# Table of change in volume per atom and distance to the site's neighbours for point defects in crystals that contain silicon

This table collects calculated values of change in volume per atom and distance to the site's neighbours for 12 point defects in crystals that contain silicon. The calculations used r2SCAN as implemented in VASP 6.6.1.

| crystal | crystal structure | defect | change in volume (%) | mean distance to neighbours (Å) |
|---|---|---|---|---|
| SiC | R3m | 12.5% Cu | 1.1 | 1.9757 |
| MgSiN2 | R-3m | Au-doped, cell of 28 atoms | 4.1 | 2.2722 |
| Si4Ge3C | R3m | Co-doped, cell of 32 atoms | −1.1 | 1.7797 |
| Si4GeC3 | P-43m | B-doped, cell of 32 atoms | −3.7 | 1.9180 |
| Si5GeC4 | I-4m2 | 12.5% P | 5.8 | 2.2870 |
| V5SiB2 | I4/mcm | 5% Nb | 1.7 | 2.5740 |
| HfSiC2 | P3m1 | 8.33% P | 4.0 | 2.4276 |
| Si9Ge7 | P3m1 | 14.3% As | 0.7 | 2.4326 |
| Si2Ge2SnC | P3m1 | 25% B, −2% biaxial strain in the (0001) plane | −1.4 | 1.5559 |
| NiSi | P2_13 | 25% In | 11.2 | 2.5783 |
| GeSiC2 | P-4m2 | N-doped, cell of 32 atoms | −0.6 | 1.9349 |
| TaSiC2 | P3m1 | V-doped, cell of 36 atoms | −1.2 | 1.9923 |

- At 2.5783 Å, the distance to the site's neighbours of NiSi with 25% In is the largest in the table. At the other end stands Si2Ge2SnC with 25% B, with 1.5559 Å.
- Crystals with a larger change in volume per atom tend to have a larger distance to the site's neighbours as well.
- Compare Au-doped MgSiN2 with Si9Ge7 with 14.3% As. The change in volume per atom is 4.1 % for Au-doped MgSiN2 and 0.7 % for Si9Ge7 with 14.3% As. The distance to the site's neighbours, however, is 2.2722 Å for Au-doped MgSiN2 and 2.4326 Å for Si9Ge7 with 14.3% As, so it is smaller for Au-doped MgSiN2.